**Arsenic-doped crystals: calculated substitution energy, distance to the site's neighbours and change in volume per atom**

I ran MACE-MPA-0 calculations in MACE 0.3.16 for 10 arsenic-doped crystals, and the table below gives the substitution energy, distance to the site's neighbours and change in volume per atom that came out of them.

| crystal | crystal structure | defect | substitution energy (eV) | mean distance to neighbours (Å) | change in volume (%) |
|---|---|---|---|---|---|
| Si5C | P2/m | As-doped, cell of 24 atoms | -1.069 | 2.05 | 6.082 |
| Ba5Sn3 | I4/mcm | As-doped, cell of 32 atoms | -0.819 | 3.60 | -1.707 |
| Si5Ge2C | R3m | As-doped, cell of 32 atoms | -0.160 | 2.44 | -0.216 |
| MgCdPI | P3m1 | As-doped, −1% biaxial strain in the (0001) plane, cell of 36 atoms | 0.056 | 2.57 | 0.393 |
| YSi2 | I4_1/amd | As-doped, cell of 30 atoms | 0.068 | 2.44 | 0.905 |
| GaAlP2 | P-4m2 | As-doped, cell of 32 atoms | 0.212 | 2.45 | 0.735 |
| HfTiSbP | P6_3mc | As-doped, cell of 32 atoms | 0.770 | 2.59 | 0.650 |
| MgTe | wurtzite | As-doped, cell of 36 atoms | 0.892 | 2.55 | -0.324 |
| Sc3InN2 | P6_3/mmc | As-doped, cell of 36 atoms | 2.870 | 2.56 | 3.568 |
| KTaO3 | cubic perovskite | As-doped, cell of 40 atoms | 7.740 | 2.42 | 8.375 |

The change in volume per atom ranges from -1.707 % for As-doped Ba5Sn3 up to 8.375 % for As-doped KTaO3. The distance to the site's neighbours and the change in volume per atom broadly run against each other here, so that a larger distance to the site's neighbours usually comes with a smaller change in volume per atom. An example that does not follow the pattern is As-doped Sc3InN2, whose distance to the site's neighbours of 2.56 Å exceeds the 2.44 Å of As-doped Si5Ge2C, while the change in volume per atom of As-doped Sc3InN2 (3.568 %) is larger than that of As-doped Si5Ge2C (-0.216 %). These are neutral defects, and their energies assume the atoms are exchanged with the pure elements.